Computed density and mean nearest-neighbour distance across crystals of two elements

The table lists the density and mean nearest-neighbour distance of 10 crystals of two elements, calculated with revTPSS in VASP 6.6.1. The column for mean atomic mass is derived from the formula, not from the calculations.

| crystal | structure | density (g/cm³) | mean atomic mass (u) | mean nearest-neighbour distance (Å) |
|---|---|---|---|---|
| GeS | Pnma | 4.7 | 52.3 | 2.43 |
| RhRu | R-3m | 12.5 | 102.0 | 2.67 |
| Ga4Pt | I4/mmm | 8.8 | 94.8 | 2.53 |
| InCu7 | Fm-3m | 9.3 | 70.0 | 2.61 |
| MoB2 | P6/mmm | 7.5 | 39.2 | 1.96 |
| AlN | zinc blende | 3.2 | 20.5 | 1.90 |
| CdO | rock salt | 8.1 | 64.2 | 2.37 |
| Si3Sn | R-3m | 3.4 | 50.7 | 2.53 |
| LaSn3 | Cu3Au type | 7.8 | 123.8 | 3.34 |
| ZrAl3 | Cu3Au type | 4.2 | 43.0 | 2.88 |

- There is a tendency for the mean atomic mass to be higher where the density is higher.
- The tendency does not hold for InCu7 and LaSn3. Although InCu7 has a higher density, 9.3 g/cm³ compared with 7.8 g/cm³, its mean atomic mass of 70.0 u is lower than the 123.8 u of LaSn3.
- For LaSn3, the volume per atom is 26.5 Å³. For InCu7, it is 12.5 Å³. This difference explains why LaSn3 is the less dense crystal although its atoms are heavier. Density is the mean atomic mass divided by the volume per atom.
- Across the table, the density spans from 3.2 g/cm³ for AlN up to 12.5 g/cm³ for RhRu.